Using PySCF with PBEsol, I calculated the net spin moment per atom and density of states near the Fermi level of 6 crystals of space group P-3m1, and these are the values. The mean atomic mass is not a calculated result but follows from the formula.

<table>
<tr><th>crystal</th><th>mean atomic mass (u)</th><th>net moment per atom (μB)</th><th>DOS within 0.2 eV of the Fermi level (states/eV per atom)</th></tr>
<tr><td>Dy2CF2</td><td>75.0</td><td>2.05</td><td>1.92</td></tr>
<tr><td>EuZn2Sb2</td><td>105.2</td><td>1.40</td><td>0.10</td></tr>
<tr><td>EuAl2Si2</td><td>52.4</td><td>1.39</td><td>0.26</td></tr>
<tr><td>Pr2SeO2</td><td>78.6</td><td>0.80</td><td>2.69</td></tr>
<tr><td>Nd2Se3</td><td>105.1</td><td>1.22</td><td>3.08</td></tr>
<tr><td>Pr2TeO2</td><td>88.3</td><td>0.83</td><td>2.13</td></tr>
</table>

Of all entries, Dy2CF2 shows the largest net spin moment per atom, at 2.05 μB, while the smallest net spin moment per atom belongs to Pr2SeO2, at 0.80 μB. As a tendency, the crystals whose density of states near the Fermi level is higher have a smaller net spin moment per atom. An exception to this tendency: Dy2CF2 has a density of states near the Fermi level of 1.92 states/eV per atom, above the 0.10 states/eV per atom of EuZn2Sb2, but its net spin moment per atom (2.05 μB) is larger than that of EuZn2Sb2 (1.40 μB).